Results for crystals of three elements: elastic constant C44, Debye temperature and elastic constant C11

The table below lists the elastic constant C44, Debye temperature and elastic constant C11 of 13 crystals of three elements, calculated with PET-OMat-S in UPET 0.3.1.

```
crystal          structure  C44 (GPa)  elastic Debye temperature (K)  C11 (GPa)
GaCuS2               I-42d       48.8                            357     104.33
YAl8Ni4             I4/mmm       66.0                            554     254.22
SrNbO3    cubic perovskite       51.2                            499     321.00
CdSnSb2              I-42d       18.6                            152      45.94
Co9Ni2Pt            P4/mmm      140.5                            452     234.36
NbMnB                P-62m      195.2                            693     475.20
TiAl2Pt            Heusler       49.7                            303     177.02
AlCo6Mo             P4/mmm      146.9                            492     257.06
ScIn3C3              P-6m2       11.7                            261     149.82
LaPt2Si               R-3m       20.9                            205     188.06
Ru2SiGe             P4/mmm       69.0                            449     439.73
Co2RhRu               P3m1       96.7                            465     389.14
KNa2Sb             Heusler       14.3                            209      28.03
```

In general, a higher Debye temperature goes with a higher elastic constant C44, although the trend is not strict. One counterexample is YAl8Ni4, whose Debye temperature of 554 K is higher than that of Co9Ni2Pt (452 K). Its elastic constant C44 of 66.0 GPa is nevertheless lower than the 140.5 GPa found for Co9Ni2Pt.

The trend also fails for SrNbO3 relative to Ru2SiGe. Although the Debye temperature of SrNbO3, at 499 K, is higher than the 449 K of Ru2SiGe, the elastic constant C44 of SrNbO3 is lower, with 51.2 GPa compared with 69.0 GPa. Of all entries, NbMnB shows the highest Debye temperature and CdSnSb2 the lowest, with values of 693 K and 152 K.